Overview of the calculated substitution energy, change in volume per atom, distance to the site's neighbours and maximum gap near the Fermi level of point defects in crystals that contain silicon

The substitution energy, change in volume per atom, distance to the site's neighbours and maximum gap near the Fermi level reported here for 9 point defects in crystals that contain silicon are calculated values. They were obtained with VASP, using LDA.

\begin{tabular}{lrrrrrr}
\hline
crystal & crystal structure & defect & substitution energy (eV) & change in volume (\%) & mean distance to neighbours (Å) & max. gap near the Fermi level (eV) \\
\hline
Si7Ge & R3m & P-doped, cell of 32 atoms & 0.10 & -1.085 & 2.33 & 0.32 \\
Si2Ge & P3m1 & P-doped, cell of 36 atoms & 0.27 & -0.818 & 2.32 & 0.37 \\
La2Si3O9 & P6\_3/m & Al-doped, cell of 28 atoms & 2.49 & -0.405 & 1.75 & 4.45 \\
SiC & zinc blende & Sb-doped, cell of 54 atoms & 4.06 & 1.563 & 2.06 & 1.29 \\
SiO2 & P4\_2/mnm & Al-doped, cell of 24 atoms & 1.11 & 1.675 & 1.85 & 5.69 \\
Y2Ni2SiTe & R3m & La-doped, cell of 24 atoms & 0.49 & 1.714 & 2.93 & 0.36 \\
Si3Ge3N8 & P-6 & Ga-doped, cell of 28 atoms & 3.52 & 2.235 & 1.87 & 3.23 \\
Ag2SiTeO6 & R3 & Bi-doped, cell of 40 atoms & 5.89 & 2.911 & 2.30 & 0.80 \\
Si3N4 & P31c & Ce-doped, cell of 28 atoms & 2.76 & 5.917 & 2.14 & 1.85 \\
\hline
\end{tabular}

Where the change in volume per atom is larger, the substitution energy is mostly higher too. One deviation from the trend is found when La-doped Y2Ni2SiTe is compared with Al-doped La2Si3O9: with a larger change in volume per atom (1.714 % against -0.405 %), La-doped Y2Ni2SiTe nevertheless has a substitution energy that is lower (0.49 eV against 2.49 eV). The defects are neutral, and their energies refer to atoms exchanged with the pure elements.